Crystals of space group Pmm2 and their band gap, volume per atom and effective electron mass

The table below lists band gap, volume per atom and effective electron mass for 6 crystals of space group Pmm2, all calculated at the optB88-vdW level with CP2K. Whether each of these crystals can actually be made is not shown by such calculations. Some of them exist only on paper.

```
crystal,band gap (eV),volume per atom (Å³),electron mass (mₑ)
AlB7P8,0.491,17.3,0.341
AlB7As8,0.585,19.8,0.344
Ti2BrN2Cl,0.647,17.6,0.359
RbLiTa2O6,2.332,12.8,0.493
AlB3As2N2,0.377,14.1,0.525
AlB3P2N2,0.601,13.5,0.555
```

At 0.555 mₑ, the effective electron mass of AlB3P2N2 is the largest in the set, while AlB7P8 comes lowest with 0.341 mₑ. Looking across the table, effective electron mass tends to fall as volume per atom rises, although the trend is not strict.

Against this trend, AlB7As8 has a larger volume per atom than AlB7P8 (19.8 Å³ and 17.3 Å³), but its effective electron mass of 0.344 mₑ is larger than the 0.341 mₑ of AlB7P8. Taking the 3 crystals that contain nitrogen separately, their mean effective electron mass is 0.480 mₑ, and that of the others 0.393 mₑ.